# Table of net spin moment per atom, formation energy and volume per atom for crystals that contain tin

We now look at 6 crystals that contain tin. Their net spin moment per atom, formation energy and volume per atom, as given below, come from r2SCAN calculations carried out in the unnamed code. The mean atomic mass is not a calculated result. It follows directly from the chemical formula.

| crystal | structure | net moment per atom (μB) | formation energy (eV/atom) | mean atomic mass (u) | volume per atom (Å³) |
|---|---|---|---|---|---|
| MnCu4Sn | R3m | 0.0 | -0.044 | 71.3 | 13.830 |
| Fe3Mo3Sn2 | P-6m2 | 1.0 | 0.175 | 86.6 | 15.943 |
| TiSi2GeSn2C2 | P3m1 | 0.3 | 0.530 | 54.8 | 18.662 |
| VSnO4 | P-42_1m | 0.2 | -2.216 | 38.9 | 10.900 |
| MnCo2Sn | Heusler | 1.3 | -0.155 | 72.9 | 13.175 |
| Fe2IrSn | F-43m | 1.4 | -0.043 | 105.7 | 14.568 |

The volume per atom ranges from 10.900 Å³ for VSnO4 up to 18.662 Å³ for TiSi2GeSn2C2. The two orders coincide completely: sorted by formation energy or sorted by volume per atom, the crystals appear in the same sequence.